**A table of crystals that contain strontium with their effective hole mass, volume per atom and density**

The values in the table were not taken from experiment but calculated with AM05 in ABINIT: they gave the effective hole mass, volume per atom and density of 6 crystals that contain strontium.

| crystal | hole mass (mₑ) | volume per atom (Å³) | density (g/cm³) |
|---|---|---|---|
| SrO (rock salt) | 0.8 | 16.942 | 5.1 |
| SrS (rock salt) | 0.5 | 26.934 | 3.7 |
| SrSe (rock salt) | 0.4 | 30.148 | 4.6 |
| SrMgO2 (P4/mmm) | 1.0 | 13.875 | 4.3 |
| Sr2SeS (P4/mmm) | 0.5 | 28.567 | 4.2 |
| SrCaO2 (R-3m) | 0.8 | 15.247 | 4.3 |

On the whole, the volume per atom was smaller where the effective hole mass was larger. At one end of the range stood SrMgO2, with an effective hole mass of 1.0 mₑ, the largest effective hole mass in the table. At the other end stood SrSe, with 0.4 mₑ.